For 13 crystals of three elements, the volume per atom and density given below were obtained from rev-vdW-DF2 calculations performed with VASP.

```
crystal,structure,volume per atom (Å³),density (g/cm³)
CoRuSn8,I-4c2,23.1,7.98
WMo2Se6,P3m1,20.6,7.62
WMo3Se8,Imm2,20.5,7.44
BiSb3Se6,Cm,27.6,6.31
SnPbF4,C222_1,17.7,6.27
Sn2TeSe,Pmn2_1,29.8,6.19
Sn2TeSe,Pmc2_1,30.0,6.15
CdGeO2,P4/nmm,14.8,6.07
TaMoS4,P-6m2,18.6,6.02
SnPTe3,C2/m,33.2,5.33
MgGeTe3,Pm,30.0,5.31
GaIn3Se4,P3m1,28.7,5.27
FeNiCl4,C2/m,20.0,3.54
```

Within this set, the volume per atom does not vary in any consistent way with the density. Expressed in u and Å³, the mean atomic mass and the volume per atom give the density as their quotient, which becomes a value in g/cm³ after multiplication by 1.6605. Those 4 crystals that contain tellurium show a mean volume per atom of 30.8 Å³, whereas the others show 21.3 Å³.